## Comparison of point defects in crystals that contain indium by calculated change in volume per atom, distance to the site's neighbours and density of states near the Fermi level

The change in volume per atom, distance to the site's neighbours and density of states near the Fermi level of 11 point defects in crystals that contain indium are listed in the table below. All values were calculated with LDA in VASP.

```
crystal     crystal structure                                                                defect  change in volume (%)  mean distance to neighbours (Å)  DOS within 0.4 eV of the Fermi level (states/eV per atom)
InCoCuAu                F-43m                                                              12.5% Al                  -0.7                           2.5098                                                       0.71
In2CoNi                P4/mmm                                                                25% Al                   4.2                           2.7587                                                       0.65
In2Pd8Se               P4/mmm                                                                25% Sn                   0.2                           2.7890                                                       0.35
MgAl2InSi2             Pmn2_1                                            Ge-doped, cell of 24 atoms                   0.6                           2.7989                                                       0.34
In2Pt10AsP               Pmmm                                                                 5% Ga                   0.5                           2.8228                                                       0.30
GaInBi2                   R3m                                                                25% Se                  -3.8                           2.6714                                                       0.24
GaIn5As3N3               P31m                                             P-doped, cell of 36 atoms                  -0.6                           2.4313                                                       0.21
In3As2N                  P3m1                                                              12.5% Ge                  -0.4                           2.5484                                                       0.18
GaInSbAs                  R3m                    14.3% Zn, +1.5% biaxial strain in the (0001) plane                   0.2                           2.5739                                                       0.16
Ga2InSbAs2               P3m1                                            Se-doped, cell of 24 atoms                  -0.5                           2.5677                                                       0.13
In2SbP                   P3m1  Si-doped, +0.5% biaxial strain in the (0001) plane, cell of 36 atoms                  -0.4                           2.5473                                                       0.11
```

Values of the distance to the site's neighbours range from 2.4313 Å for P-doped GaIn5As3N3 to 2.8228 Å for In2Pt10AsP with 5% Ga. A broad positive relation between change in volume per atom and distance to the site's neighbours is seen: the crystals with a larger change in volume per atom mostly show a larger distance to the site's neighbours. One deviation is seen for Si-doped In2SbP compared with GaInBi2 with 25% Se: the change in volume per atom is larger for Si-doped In2SbP (-0.4 %) than for GaInBi2 with 25% Se (-3.8 %), whereas the distance to the site's neighbours of Si-doped In2SbP (2.5473 Å) is smaller than that of GaInBi2 with 25% Se (2.6714 Å). When the table is divided into the 4 crystals that contain gallium and the others, mean distances to the site's neighbours of 2.5611 Å and 2.6821 Å are found, respectively.